The band gap, effective electron mass, volume per atom and effective hole mass below were calculated for 9 crystals that contain oxygen with PBEsol, using the unnamed plane-wave code. Whether each of these crystals can be made is not shown by such calculations, and some are known only on paper.

| crystal | structure | band gap (eV) | electron mass (mₑ) | volume per atom (Å³) | hole mass (mₑ) |
|---|---|---|---|---|---|
| MgZnCd2O4 | Amm2 | 0.366 | 0.10 | 13.8 | 0.273 |
| GaBiTeO6 | P312 | 2.218 | 0.51 | 12.9 | 0.620 |
| Hf2GeO6 | P-3m1 | 2.153 | 0.80 | 10.2 | 0.960 |
| Ta2ZnCdO7 | Imma | 1.772 | 0.30 | 12.3 | 1.270 |
| HfSiO4 | P-3m1 | 4.013 | 0.81 | 22.3 | 1.338 |
| SnSiO4 | Cmmm | 2.108 | 0.27 | 9.9 | 1.349 |
| KLiNb2O6 | R3m | 2.481 | 0.81 | 12.6 | 1.575 |
| LiTa2CuO6 | R-3 | 0.966 | 0.61 | 10.7 | 2.306 |
| NaBiO3 | R-3c | 0.488 | 0.68 | 13.3 | 8.596 |

Band gap ranges from 0.366 eV for MgZnCd2O4 to 4.013 eV for HfSiO4. Crystals with a larger effective electron mass mostly have a larger band gap as well. NaBiO3 and SnSiO4 break the pattern. The effective electron mass of NaBiO3 is larger (0.68 mₑ against 0.27 mₑ), but its band gap is smaller (0.488 eV against 2.108 eV). The effective electron mass of Hf2GeO6 (0.80 mₑ) is close to that of HfSiO4 (0.81 mₑ). Their band gaps, 2.153 eV and 4.013 eV, are not.